## Table of Poisson's ratio and mean nearest-neighbour distance for crystals of space group P2

Calculations with SevenNet-0 in SevenNet gave the Poisson's ratio and mean nearest-neighbour distance of 12 crystals of space group P2. These values are collected in the table. The calculations cover crystals that may not all be makeable. Some exist only on paper.

| crystal | Poisson's ratio | mean nearest-neighbour distance (Å) |
|---|---|---|
| SiCO4 | 0.203 | 1.4506 |
| GeCO4 | 0.243 | 1.4881 |
| Zr2HfSi3O12 | 0.281 | 1.7253 |
| SiGeSn2O8 | 0.295 | 1.8676 |
| HfTiNb2Si8 | 0.330 | 2.5984 |
| LuScTaNbO8 | 0.336 | 1.9782 |
| SnCO4 | 0.337 | 1.5322 |
| YScTaNbO8 | 0.343 | 1.9806 |
| InCuW2O8 | 0.361 | 1.9333 |
| NiCu2Ag | 0.385 | 2.6123 |
| ZrHfTiGeO8 | 0.395 | 1.9415 |
| Cu5Au5Sn2 | 0.457 | 2.7506 |

Where the mean nearest-neighbour distance is larger, the Poisson's ratio is mostly higher too. HfTiNb2Si8 is an exception. Its mean nearest-neighbour distance is larger than that of InCuW2O8, 2.5984 Å against 1.9333 Å. Yet its Poisson's ratio is lower, 0.330 against 0.361.

The tendency fails for SiGeSn2O8 and SnCO4 too. With 1.8676 Å against 1.5322 Å, SiGeSn2O8 has the larger mean nearest-neighbour distance. Its Poisson's ratio, 0.295, is lower than the 0.337 found for SnCO4. The mean nearest-neighbour distance ranges from 1.4506 Å for SiCO4 to 2.7506 Å for Cu5Au5Sn2. Consider SiCO4 1.4506 Å, GeCO4 1.4881 Å, SnCO4 1.5322 Å. Only one element changes, moving down a group. Each step raises the mean nearest-neighbour distance.